The volume per atom, bulk modulus, shear modulus and density of crystals of space group Pmmm

For 9 crystals of space group Pmmm, the volume per atom, bulk modulus, shear modulus and density were calculated with PET-MAD-S 1.6 using UPET 0.3.1 and are given below.

```
crystal	volume per atom (Å³)	bulk modulus (GPa)	shear modulus (GPa)	density (g/cm³)
AlIn3Sb3As	25.7	56.0	26.86	6.56
Sn2NClF4	20.0	77.8	31.40	3.76
CsPbIF2	31.3	26.2	5.39	5.36
Ca3La3Sn2	31.8	37.5	17.63	5.05
CsCdIF2	26.6	36.1	14.05	5.13
Y2PCl2F	25.3	62.6	33.49	3.26
TiVSi2	13.6	147.7	69.84	4.74
ScTaH2	11.3	121.8	66.95	8.38
AlAuPt10As2	16.0	189.1	56.20	17.26
```

In most cases, the shear modulus is lower where the volume per atom is larger. The trend does not hold for Ca3La3Sn2 and CsPbIF2. Although the volume per atom of Ca3La3Sn2 is larger (31.8 Å³ versus 31.3 Å³), its shear modulus, 17.63 GPa, is higher than that of CsPbIF2, 5.39 GPa. The volume per atom spans from 11.3 Å³ for ScTaH2 to 31.8 Å³ for Ca3La3Sn2.